### Computed work function, net spin moment per atom and density of states near the Fermi level for films that contain vanadium

With PBE in SIESTA, the work function, net spin moment per atom and density of states near the Fermi level were calculated for 8 films that contain vanadium, and the table collects the results. All structures used here had previously been relaxed with PBEsol.

| crystal | crystal structure | film | work function (eV) | net moment per atom (μB) | DOS within 0.2 eV of the Fermi level (states/eV per atom) |
|---|---|---|---|---|---|
| TiVO4(100) | I-4m2 | 5.6 Å | 4.607 | 0.13 | 0.278 |
| VPt3(111) | Cu3Au type | 8.9 Å | 5.206 | 0.24 | 1.170 |
| NbVO4(100) | I-4m2 | 3.9 Å | 4.517 | 0.30 | 0.429 |
| VO2(100) | rutile | 4.5 Å | 5.285 | 0.33 | 0.384 |
| VAlO3(0001) | R-3 | 4.5 Å | 3.071 | 0.40 | 0.898 |
| VNiP(110) | half-Heusler | 7.6 Å | 4.101 | 0.41 | 1.036 |
| Sc2V(11-20) | P-6m2 | 9.4 Å | 3.038 | 0.57 | 1.081 |
| V2O3(0001) | R-3c | 9.5 Å | 2.780 | 0.60 | 0.493 |

At the extremes of work function stand VO2(100) with 5.285 eV and V2O3(0001) with 2.780 eV. On the whole, the net spin moment per atom falls as the work function rises, though not in every case. The tendency does not hold for VO2(100) and TiVO4(100): the work function of VO2(100) is larger (5.285 eV against 4.607 eV), but its net spin moment per atom, 0.33 μB, is larger than that of TiVO4(100), 0.13 μB.